# Mean nearest-neighbour distance, transverse speed of sound and formation energy for a set of crystals that contain aluminium

We consider 6 crystals that contain aluminium. Their mean nearest-neighbour distance, transverse speed of sound and formation energy, given in the table, are results of SevenNet-0 calculations carried out in SevenNet 0.13.0.

```
crystal               mean nearest-neighbour distance (Å)  transverse speed of sound (km/s)  formation energy (eV/atom)
Al2PdRu (P4/mmm)                                     2.60                               2.5                     −0.8891
Al3Ga2As5 (R3m)                                      2.48                               2.7                     −0.4393
Al3CuAs2Se2 (P-4m2)                                  2.45                               2.6                     −0.5565
AlNi12Si2Ge (I4/mmm)                                 2.46                               2.5                     −0.4121
ZrHf4Al3 (P-6m2)                                     3.04                               1.6                     −0.2500
Al2CoPtRu2 (P4mm)                                    2.51                               2.0                     −0.4919
```

- The transverse speed of sound ranges from 1.6 km/s for ZrHf4Al3 to 2.7 km/s for Al3Ga2As5.
- On the whole, crystals with a higher transverse speed of sound have a smaller mean nearest-neighbour distance.
- One exception is Al2PdRu. Its transverse speed of sound of 2.5 km/s exceeds the 2.0 km/s of Al2CoPtRu2, while its mean nearest-neighbour distance, at 2.60 Å, is larger than that of Al2CoPtRu2, at 2.51 Å.